# Crystals that contain gallium: band gap and maximum zone-centre phonon frequency without LO shift

Each of the 7 crystals that contain gallium in the table was calculated with vdW-DF-C09 using SIESTA 5.4.2, and the columns give their band gap and maximum zone-centre phonon frequency without LO shift.

\begin{tabular}{lrrr}
\hline
crystal & structure & band gap (eV) & max. phonon at Γ, no LO shift (cm⁻¹) \\
\hline
GaP & zinc blende & 1.6 & 356.6 \\
LuGaO3 & cubic perovskite & 2.9 & 758.4 \\
GaInCu2O4 & P-3m1 & 0.4 & 723.2 \\
AlGa2Sb3 & Imm2 & 0.3 & 315.4 \\
ScGaCu2O4 & P-3m1 & 1.0 & 742.2 \\
GaS & P6\_3/mmc & 1.5 & 363.4 \\
GaInAs2 & P-4m2 & 0.0 & 237.2 \\
\hline
\end{tabular}

Crystals with a larger band gap tend to have a higher maximum zone-centre phonon frequency without LO shift as well, although the trend is not without exceptions. GaP and GaInCu2O4 show that the rule can fail. The band gap is larger for GaP (1.6 eV) than for GaInCu2O4 (0.4 eV), whereas the maximum zone-centre phonon frequency without LO shift is lower for GaP (356.6 cm⁻¹) than for GaInCu2O4 (723.2 cm⁻¹).